**Crystals of three elements and their net spin moment per atom, volume per atom and formation energy**

This table holds the net spin moment per atom, volume per atom and formation energy of 17 crystals of three elements. The numbers come from PBE+U calculations run in VASP. The column with mean atomic mass is not a result of the calculations. It follows directly from the formula.

| crystal | net moment per atom (μB) | volume per atom (Å³) | formation energy (eV/atom) | mean atomic mass (u) |
|---|---|---|---|---|
| EuAu3Si (P4/nmm) | 0.00 | 21.73 | -0.57 | 154.2 |
| LiEuRh (Pnma) | 2.33 | 21.14 | -0.16 | 87.3 |
| EuB2S4 (P2_1/c) | 1.00 | 19.08 | -1.22 | 43.1 |
| GdAu4B (P6/mmm) | 1.26 | 18.52 | -0.17 | 159.3 |
| Eu2Zn10Ir3 (P4/mbm) | 0.96 | 17.94 | -0.24 | 102.3 |
| Cs3Ni2F7 (I4/mmm) | 0.00 | 17.57 | -2.65 | 54.1 |
| GdIr4Ge2 (P4_2/mnm) | 1.00 | 16.90 | -0.52 | 153.1 |
| GdGa7Cu3 (R-3c) | 0.65 | 16.85 | -0.26 | 76.0 |
| Na3VF8 (Cmcm) | 0.00 | 15.30 | -2.91 | 22.7 |
| Cr3AsF12 (Im-3m) | 0.19 | 15.30 | -2.84 | 28.7 |
| VCr3F12 (I4/mmm) | 0.31 | 14.80 | -3.07 | 27.2 |
| Zr2MnO5 (Cmcm) | 0.00 | 14.30 | -3.42 | 39.7 |
| BaV2O5 (C2) | 0.00 | 12.77 | -2.75 | 39.9 |
| Cd4Ni2O7 (Cmce) | 0.15 | 12.43 | -1.09 | 52.2 |
| V3SnO7 (P2_1/m) | 0.27 | 12.24 | -2.29 | 34.9 |
| Co3TeO6 (P-1) | 0.00 | 11.54 | -1.42 | 40.0 |
| CaMnO3 (Pnma) | 0.60 | 10.83 | -2.51 | 28.6 |

Crystals with a larger volume per atom tend to have a higher mean atomic mass as well. Compare Na3VF8 (volume per atom 15.30 Å³, mean atomic mass 22.7 u) with Co3TeO6 (volume per atom 11.54 Å³, mean atomic mass 40.0 u). Na3VF8 has the larger volume per atom, yet the lower mean atomic mass.

For GdIr4Ge2 and GdGa7Cu3, the volume per atom is close: 16.90 Å³ versus 16.85 Å³. The mean atomic mass is not close: 153.1 u versus 76.0 u. Group the crystals by whether they contain europium. The 4 that do have a mean volume per atom of 19.97 Å³. Those that do not have a mean of 14.57 Å³.